Minimum direct gaps across crystals that contain silicon

For 11 crystals that contain silicon, I give the minimum direct gaps below. These are calculated values, obtained with PBE+D3 as implemented in VASP. I used structures that had already been relaxed with PBEsol. I took the mean atomic mass from the formula, not from the calculations.

```
crystal      structure  mean atomic mass (u)  minimum direct gap (eV)
SiO2                Cc                 20.03                     5.56
Si3N4            I-43d                 20.04                     4.27
Si3N4             P31c                 20.04                     4.75
SiC        zinc blende                 20.05                     4.54
MgSiN2             R3m                 20.10                     1.54
Si2GeN4         P2_1/m                 26.40                     3.71
SiGeO4            C2/m                 27.45                     4.38
SiGeO4          I4_1md                 27.45                     2.92
Si3P4             P31c                 29.74                     0.82
Na3AlSiSe         Ima2                 33.83                     0.95
SiGe7             C2/m                 67.06                     0.25
```

I see a tendency for a higher mean atomic mass to go with a smaller minimum direct gap. It is not without exceptions. I note an exception in SiGeO4 (C2/m) and MgSiN2. The mean atomic mass is 27.45 u for SiGeO4 (C2/m) and 20.10 u for MgSiN2, and the minimum direct gap is 4.38 eV and 1.54 eV, so the minimum direct gap of SiGeO4 (C2/m) is larger. I find the largest minimum direct gap for SiO2 (5.56 eV) and the smallest for SiGe7 (0.25 eV).